## Calculated density, shear modulus and bulk modulus of crystals of three elements

For this numerical experiment the density, shear modulus and bulk modulus of 10 crystals of three elements were calculated with PET-OMat-S, using UPET, and the results are collected in the following table.

| crystal | density (g/cm³) | shear modulus (GPa) | bulk modulus (GPa) |
|---|---|---|---|
| KNiO2 (I-42d) | 3.522 | 16.6 | 53.59 |
| SiGe2Sn (P-4m2) | 4.719 | 35.0 | 54.74 |
| Sc3InB (Pm-3m) | 4.191 | 47.2 | 75.91 |
| MnFeSe2 (P-3m1) | 6.890 | 44.6 | 106.19 |
| CuAg2Rh (Cmmm) | 10.317 | 42.0 | 128.46 |
| Al3Cu2Rh (P4/mmm) | 6.432 | 35.8 | 137.61 |
| TaSi2C3 (I-4m2) | 6.446 | 75.5 | 196.25 |
| FeNiP (Pm) | 7.301 | 78.6 | 199.56 |
| Nb2Cr3Mo (R-3m) | 8.157 | 51.9 | 211.29 |
| Hf4NbN5 (I4/mmm) | 12.609 | 128.7 | 261.49 |

A general tendency emerges from the data, in that a higher bulk modulus is usually found in crystals with a higher density. An exception to the trend appears when MnFeSe2 is compared with Al3Cu2Rh. The density of MnFeSe2, 6.890 g/cm³, is higher than that of Al3Cu2Rh, 6.432 g/cm³, and still its bulk modulus is lower, 106.19 GPa against 137.61 GPa. The same kind of deviation also occurs for CuAg2Rh relative to TaSi2C3, where a higher density (10.317 g/cm³ versus 6.446 g/cm³) is accompanied by a bulk modulus that is lower (128.46 GPa versus 196.25 GPa). Of all the crystals listed, Hf4NbN5 shows the highest density (12.609 g/cm³) and KNiO2 the lowest (3.522 g/cm³).